Computed electron affinity, ionisation energy and surface energy for a set of films that contain tantalum

Calculations with PBEsol in the unnamed code give the electron affinity, ionisation energy and surface energy of the 11 films that contain tantalum listed below.

| crystal | crystal structure | film | electron affinity (eV) | ionisation energy (eV) | surface energy (J/m²) |
|---|---|---|---|---|---|
| ScHfTaO6(100) | P4_2nm | 4.8 Å | 3.7 | 7.744 | 1.2 |
| ScZrTaO6(100) | P4_2nm | 4.8 Å | 3.8 | 7.732 | 1.1 |
| ScTaO4(010) | P2/c | 5.7 Å | 3.2 | 7.264 | 0.9 |
| LaTaSiGeO8(100) | I-4m2 | 6.9 Å | 4.1 | 7.163 | 0.6 |
| LiTaO3(11-20) | R3c | 7.7 Å | 3.9 | 7.045 | 1.4 |
| LaTaSi2O8(100) | I-4m2 | 3.4 Å | 4.9 | 6.731 | 0.9 |
| LaTaO4(100) | I-4m2 | 4.0 Å | 2.5 | 6.620 | 0.5 |
| TaNbO5(010) | P2_1/m | 7.7 Å | 4.0 | 6.479 | 0.7 |
| Sr2TaGaO6(100) | I4/m | 8.3 Å | 2.8 | 5.881 | 1.3 |
| Ta2O5(010) | Cmmm | 13.0 Å | 4.7 | 5.647 | 0.7 |
| Ta2WMoN4(010) | Cm | 6.1 Å | 3.8 | 3.945 | 1.4 |

Among the 3 crystals that contain lanthanum, the mean surface energy is 0.7 J/m². The other crystals give a mean of 1.1 J/m². For these crystals, the electron affinity and the surface energy appear unrelated.